**Table of films that contain cobalt with density of states near the Fermi level and maximum atomic spin moment**

We tabulate the density of states near the Fermi level and maximum atomic spin moment for 8 films that contain cobalt. Every entry was calculated. The method is RPBE, and the program is SIESTA 5.4.2. The crystal structures were relaxed beforehand with PBE.

| crystal | crystal structure | film | DOS within 0.2 eV of the Fermi level (states/eV per atom) | max. spin moment of an atom (μB) |
|---|---|---|---|---|
| CoAuSe4(010) | P2_1/c | 12.0 Å | 0.56 | 1.116 |
| CoCu(10-10) | P-3m1 | 8.7 Å | 0.69 | 1.812 |
| VCo2Si(110) | Heusler | 4.0 Å | 0.82 | 0.447 |
| FeCo(010) | Cmmm | 8.1 Å | 0.84 | 2.927 |
| Fe3Co2Ni(010) | Cmmm | 17.5 Å | 0.91 | 3.022 |
| Co3Mo(10-10) | P6_3/mmc | 8.8 Å | 0.91 | 1.517 |
| CoAg(11-20) | WC type | 8.1 Å | 1.09 | 1.956 |
| FeCoNi(100) | Imm2 | 6.2 Å | 1.15 | 3.032 |

Crystals with a higher density of states near the Fermi level mostly have a larger maximum atomic spin moment as well. This is a tendency, not a strict rule. Compare Co3Mo(10-10) with FeCo(010). The density of states near the Fermi level is higher for Co3Mo(10-10), at 0.91 states/eV per atom against 0.84 states/eV per atom. The maximum atomic spin moment of Co3Mo(10-10), 1.517 μB, is nevertheless smaller than that of FeCo(010), 2.927 μB.